The table below lists the effective hole mass, minimum direct gap and formation energy of 13 crystals that contain aluminium, calculated with PBE in VASP. The mean atomic mass in the table is not a result of the calculations but follows directly from the formula. It cannot be concluded from such calculations that every one of these crystals can be synthesised. Some are known only as hypothetical structures.

```
crystal        structure  hole mass (mₑ)  mean atomic mass (u)  minimum direct gap (eV)  formation energy (eV/atom)
La2LuAlO6             Cm            1.95                  57.6                    3.374                      -3.284
CaHfAl2O6           Imm2            1.19                  36.9                    4.179                      -3.113
Sr4NbAlO8           C2/m            2.89                  42.7                    2.619                      -2.939
Na2AlInSi4O12         C2            2.72                  24.6                    4.337                      -2.562
MgAl2N2F2          F-43m            0.75                  20.6                    0.936                      -1.705
Sc4Al2GaN7          I4mm            0.36                  28.7                    0.311                      -1.354
YScAl2N4            Pmm2            0.42                  30.5                    0.963                      -1.333
AlAgSe2            I-42d            0.37                  73.2                    1.106                      -0.623
Al4GaAs5             I-4            0.20                  55.2                    1.442                      -0.459
Al2Ga2As3P            Cm            0.18                  56.1                    0.874                      -0.433
Al4SbAsP2          P-42m            0.25                  45.8                    0.579                      -0.424
AlGa5In2N8          P3m1            0.55                  44.8                    0.526                      -0.379
AlBSbP               R3m            0.24                  47.6                    1.406                      -0.095
```

The largest effective hole mass in the table is found for Sr4NbAlO8 (2.89 mₑ), and the smallest effective hole mass for Al2Ga2As3P (0.18 mₑ). Formation energy and effective hole mass run roughly against each other: the crystals with a higher formation energy mostly have a smaller effective hole mass. Exceptions exist, such as AlGa5In2N8 compared with Sc4Al2GaN7. The formation energy of AlGa5In2N8 (-0.379 eV/atom) is higher than that of Sc4Al2GaN7 (-1.354 eV/atom), but its effective hole mass (0.55 mₑ) is larger than 0.36 mₑ. A mean effective hole mass of 2.19 mₑ is obtained for the 4 crystals that contain oxygen, compared with 0.37 mₑ for the others.